Computed elastic constant C44, maximum zone-centre phonon frequency without LO shift, elastic constant C12 and elastic constant C11 for a set of crystals of two elements

We compute the elastic constant C44, maximum zone-centre phonon frequency without LO shift, elastic constant C12 and elastic constant C11 of 12 crystals of two elements with EAM, using LAMMPS, and collect the results in the table below.

| crystal | structure | C44 (GPa) | max. phonon at Γ, no LO shift (cm⁻¹) | C12 (GPa) | C11 (GPa) |
|---|---|---|---|---|---|
| Pd2Pt3 | R-3m | 55.30 | 188 | 233 | 378.2 |
| Pd2Pt3 | I4/mmm | 80.78 | 193 | 193 | 353.7 |
| TaMo2 | P4/mmm | 103.84 | 219 | 172 | 356.6 |
| PtMo3 | Pm-3n | 89.58 | 339 | 169 | 441.7 |
| CuAu3 | Cu3Au type | 55.83 | 155 | 143 | 185.5 |
| CoNi2 | P-3m1 | 66.97 | 278 | 127 | 310.6 |
| Fe2Ni5 | R-3m | 76.42 | 404 | 121 | 286.0 |
| CoMo3 | P4/mmm | 103.08 | 279 | 121 | 329.2 |
| Ta3Pt | Pm-3n | 33.49 | 213 | 115 | 301.0 |
| TiAg3 | P6_3/mmc | 25.82 | 218 | 97 | 155.6 |
| Al7Ag | R-3m | 25.28 | 300 | 67 | 123.0 |
| AgPb | CsCl type | 27.45 | 105 | 66 | 69.6 |

The highest elastic constant C11 belongs to PtMo3 (441.7 GPa) and the lowest elastic constant C11 to AgPb (69.6 GPa). The elastic constant C12 and the elastic constant C11 follow a common trend: where the elastic constant C12 is higher, the elastic constant C11 is usually higher too. The trend does not hold for CuAu3 and CoMo3. Although the elastic constant C12 of CuAu3 is higher (143 GPa against 121 GPa), its elastic constant C11 is lower (185.5 GPa against 329.2 GPa).